Substitution energy and maximum gap near the Fermi level of calcium-doped crystals

Below you'll find 14 calcium-doped crystals with their substitution energy and maximum gap near the Fermi level. These are calculated values. The method was PBEsol, run in Quantum ESPRESSO 7.5.

| crystal | crystal structure | defect | substitution energy (eV) | max. gap near the Fermi level (eV) |
|---|---|---|---|---|
| Cu10Hg2Sb4S13 | I-42m | Ca-doped, cell of 29 atoms | -2.80 | 0.32 |
| Y2ScGaN4 | R-3m | Ca-doped, cell of 32 atoms | 2.33 | 0.63 |
| Sc2AlN3 | Immm | Ca-doped, cell of 30 atoms | 3.68 | 0.64 |
| YScGaN3 | P3m1 | Ca-doped, cell of 24 atoms | 3.22 | 0.84 |
| Y3Al2GaIn2N8 | Cm | Ca-doped, cell of 32 atoms | 2.22 | 1.40 |
| Na2S | Pnma | Ca-doped, cell of 24 atoms | -0.06 | 2.00 |
| NaLaTi2O6 | I-42m | Ca-doped, cell of 40 atoms | -2.47 | 2.26 |
| BaTiO3 | R3m | Ca-doped, cell of 45 atoms | 0.24 | 2.30 |
| YNbO4 | P2/c | Ca-doped, cell of 24 atoms | 4.09 | 3.54 |
| SrHfC3N6 | R3 | Ca-doped, cell of 44 atoms | 0.11 | 3.58 |
| Sr2ZrHfO6 | I4/m | Ca-doped, cell of 30 atoms | 0.31 | 3.97 |
| SrHfO3 | I4/mcm | Ca-doped, cell of 30 atoms | 0.30 | 4.24 |
| NaHF2 | R-3m | Ca-doped, cell of 32 atoms | 0.34 | 6.45 |
| SrF2 | fluorite | Ca-doped, cell of 24 atoms | 0.14 | 6.88 |

Knowing the maximum gap near the Fermi level of a crystal here tells you little about its substitution energy. Ca-doped SrF2 comes out with the largest maximum gap near the Fermi level, 6.88 eV. At the other end is Ca-doped Cu10Hg2Sb4S13, with 0.32 eV. All defects here are neutral, and the energies assume atoms are exchanged with the pure elements.